Results for zirconium vacancies: maximum gap near the Fermi level, defect formation energy and maximum atomic spin moment

This table gives the maximum gap near the Fermi level, defect formation energy and maximum atomic spin moment of 9 zirconium vacancies. The values are results of calculations with PBE in GPAW.

```
crystal,crystal structure,defect,max. gap near the Fermi level (eV),defect formation energy (eV),max. spin moment of an atom (μB)
Sr2ZrSnO6,I4/m,"Zr vacancy, cell of 39 atoms",3.9,16.374,0.28
ZrSiO4,I4_1/a,"Zr vacancy, cell of 23 atoms",3.6,16.477,0.35
Zr3HfO8,Pmm2,"Zr vacancy (site 2 of 2), cell of 23 atoms",3.5,16.042,0.42
BaZrO3,Cmmm,"Zr vacancy, +0.8% biaxial strain in the (110) plane, cell of 29 atoms",3.3,16.103,0.28
ZrO2,I4_1/amd,"Zr vacancy, cell of 29 atoms",3.3,6.885,0.38
ZrHfO4,Pban,"Zr vacancy, cell of 23 atoms",3.2,15.992,0.41
Zr2HfTiO8,I-4,"Zr vacancy (4-fold site), cell of 23 atoms",2.9,15.972,0.34
ZrTiO4,Pnc2,"Zr vacancy, cell of 23 atoms",2.3,16.150,0.41
Zr2SiGeO8,Cmm2,"Zr vacancy (site 2 of 2), cell of 23 atoms",2.2,14.908,0.34
```

No clear connection between the maximum atomic spin moment and the maximum gap near the Fermi level can be seen here. The 3 crystals that contain hafnium have a mean maximum atomic spin moment of 0.39 μB. For the others, the mean is 0.34 μB.

All defects considered here are neutral. Energies are given for atoms exchanged with the pure elements.